Films with (100) faces: electron affinity, ionisation energy and minimum direct gap

GPAW 26.7.0 calculations at the HSE06@PBE level gave the electron affinity, ionisation energy and minimum direct gap of the 16 films with (100) faces listed here. Before these calculations, each structure was relaxed with r2SCAN.

| crystal | crystal structure | film | electron affinity (eV) | ionisation energy (eV) | minimum direct gap (eV) |
|---|---|---|---|---|---|
| GeSnO4(100) | I-4m2 | 3.9 Å | 4.97 | 9.0 | 4.165 |
| Cs2PdI6(100) | I4/mmm | 8.9 Å | 4.84 | 6.5 | 1.652 |
| SiGeO4(100) | Cmmm | 6.1 Å | 4.34 | 9.6 | 5.237 |
| CdHgS2(100) | Pca2_1 | 7.2 Å | 4.29 | 6.4 | 2.159 |
| Cd2SeS(100) | Pmn2_1 | 8.6 Å | 4.14 | 6.5 | 2.319 |
| GaAlAs2(100) | Pmn2_1 | 10.1 Å | 4.09 | 5.5 | 1.437 |
| AlGa2N3(100) | Imm2 | 4.7 Å | 3.72 | 6.3 | 2.693 |
| PbHBrO(100) | Pnma | 10.9 Å | 3.49 | 7.3 | 3.916 |
| Mg2SeS(100) | Pmmn | 9.4 Å | 3.47 | 5.6 | 2.078 |
| GaB2N3(100) | Imm2 | 5.4 Å | 3.09 | 6.7 | 3.984 |
| SiGe5(100) | I-4m2 | 8.0 Å, H-capped | 2.96 | 4.8 | 1.833 |
| CaLi2SiO4(100) | I-42m | 7.6 Å | 2.85 | 8.2 | 5.373 |
| SrCl2(100) | Pnnm | 6.6 Å | 2.07 | 8.5 | 6.426 |
| ZrO2(100) | P4_2/nmc | 9.0 Å | 1.44 | 6.3 | 4.931 |
| CsCSN(100) | Pnma | 4.1 Å | 1.40 | 6.6 | 5.180 |
| RbO(100) | Immm | 4.2 Å | 0.83 | 3.2 | 2.363 |

Crystals with a larger minimum direct gap mostly have a higher ionisation energy. RbO(100) runs against this: its minimum direct gap is larger than that of Cs2PdI6(100) (2.363 eV against 1.652 eV), but its ionisation energy is lower (3.2 eV against 6.5 eV). Cd2SeS(100) and RbO(100) have nearly the same minimum direct gap (2.319 eV and 2.363 eV) but clearly different ionisation energy: 6.5 eV against 3.2 eV.